# Calculated minimum optical phonon frequency, volume per atom and shear modulus of crystals that contain molybdenum

The calculations covered 15 crystals that contain molybdenum. They were done in SevenNet with SevenNet-l3i5. The table records the minimum optical phonon frequency, volume per atom and shear modulus for each.

| crystal | min. optical phonon at Γ (cm⁻¹) | volume per atom (Å³) | shear modulus (GPa) |
|---|---|---|---|
| CrMo3C2N2 (P-6m2) | 77 | 9.893 | 98.2 |
| TiMoCN (P4/mmm) | -30 | 9.996 | 113.9 |
| HfWMo2N4 (P2/m) | -94 | 10.537 | 115.0 |
| NbMoN2 (P-6m2) | 114 | 10.567 | 84.1 |
| HfMoCN (P4/mmm) | -166 | 11.381 | 106.9 |
| TiMoN (Imma) | 135 | 12.146 | 88.7 |
| TiNbCo8Mo2 (P3m1) | 51 | 12.313 | 71.5 |
| Sc2CoMoO6 (C2/m) | 28 | 12.363 | 36.0 |
| Ta2Mo2CN (I-4m2) | 97 | 13.057 | 81.6 |
| Mo2GeC (P-6m2) | 112 | 13.290 | 66.2 |
| HfMoSiC (R3m) | 132 | 14.371 | 69.6 |
| TaMoSi2Ge2 (C2/m) | 115 | 14.938 | 84.3 |
| RuMoSi (half-Heusler) | 208 | 16.082 | 22.1 |
| TiNiMo2Ge8 (Pm) | 59 | 16.390 | 31.0 |
| Mo4SeS7 (R3m) | 39 | 18.921 | 9.4 |

The largest volume per atom belonged to Mo4SeS7. It came to 18.921 Å³. The smallest belonged to CrMo3C2N2, at 9.893 Å³. We saw a tendency in the table. Where the shear modulus was higher, the volume per atom was mostly smaller. The tendency failed for TaMoSi2Ge2 and Sc2CoMoO6. TaMoSi2Ge2 had a higher shear modulus (84.3 GPa against 36.0 GPa). But its volume per atom of 14.938 Å³ was larger than the 12.363 Å³ of Sc2CoMoO6. A similar shear modulus did not mean a similar volume per atom. NbMoN2 and TaMoSi2Ge2 had shear modulus values of 84.1 GPa and 84.3 GPa, but volume per atom values of 10.567 Å³ and 14.938 Å³. Among the crystals that contain nitrogen, 7 in all, the volume per atom averaged 11.082 Å³. The remaining crystals averaged 14.834 Å³. Some frequencies in the table were negative. By convention, these marked imaginary modes. Such modes showed that this form of the structure was not stable.